Formation energy and volume per atom for a set of crystals of two elements

We calculated the formation energy and volume per atom of 9 crystals of two elements with AM05. The calculations used ABINIT 10.8.3. The table gives the results.

```
crystal             formation energy (eV/atom)  volume per atom (Å³)
MgTe (rock salt)                        -0.788                 25.96
MgTe (zinc blende)                      -0.811                 33.84
TiAl (CsCl type)                        -0.279                 15.77
TiAl (R-3m)                             -0.189                 16.33
AlW (WC type)                            0.020                 15.21
TiAl (WC type)                          -0.256                 16.17
NbAl (WC type)                          -0.177                 16.85
AgMo (Cmmm)                              0.491                 15.74
NbAl5 (P6_322)                          -0.209                 15.98
```

The volume per atom largely runs against the formation energy. Crystals with a higher formation energy mostly show a smaller volume per atom. NbAl and TiAl (CsCl type) go against this trend. The formation energy of NbAl is higher (-0.177 eV/atom against -0.279 eV/atom). Yet its volume per atom is larger: 16.85 Å³ against 15.77 Å³. The formation energy is highest for AgMo, at 0.491 eV/atom, and lowest for MgTe (zinc blende), at -0.811 eV/atom.